Comparison of crystals of space group C2 by formation energy, density and band gap

Below are the formation energy, density and band gap of 9 crystals of space group C2, obtained from PBEsol calculations in the unnamed code.

```json
[
  {"crystal": "AuPd5C2", "formation energy (eV/atom)": 0.237, "density (g/cm³)": 11.876, "band gap (eV)": 0.000},
  {"crystal": "Fe5NiC2", "formation energy (eV/atom)": 0.019, "density (g/cm³)": 7.865, "band gap (eV)": 0.000},
  {"crystal": "FePdSn2Pb2", "formation energy (eV/atom)": -0.045, "density (g/cm³)": 10.792, "band gap (eV)": 0.000},
  {"crystal": "Zn3SiGe2P6", "formation energy (eV/atom)": -0.218, "density (g/cm³)": 3.976, "band gap (eV)": 0.316},
  {"crystal": "Mg2Cd2HgTe5", "formation energy (eV/atom)": -0.506, "density (g/cm³)": 5.449, "band gap (eV)": 1.009},
  {"crystal": "MgZn3Se2S2", "formation energy (eV/atom)": -0.878, "density (g/cm³)": 4.257, "band gap (eV)": 1.878},
  {"crystal": "LiAsP3HO10", "formation energy (eV/atom)": -1.899, "density (g/cm³)": 2.108, "band gap (eV)": 4.481},
  {"crystal": "Si2SnO6", "formation energy (eV/atom)": -2.342, "density (g/cm³)": 3.539, "band gap (eV)": 3.342},
  {"crystal": "Si4GeSnO12", "formation energy (eV/atom)": -2.392, "density (g/cm³)": 3.376, "band gap (eV)": 3.687}
]
```

Ordered by band gap, the crystals fall roughly into the reverse order of density. Mg2Cd2HgTe5 is an exception: its band gap is larger than that of Zn3SiGe2P6 (1.009 eV against 0.316 eV), yet its density is higher (5.449 g/cm³ against 3.976 g/cm³). The density ranges from 2.108 g/cm³ for LiAsP3HO10 to 11.876 g/cm³ for AuPd5C2. Of the crystals listed, 3 contain oxygen. Their density averages 3.008 g/cm³, that of the others 7.369 g/cm³.

Measured band gaps are usually larger than those obtained with PBEsol.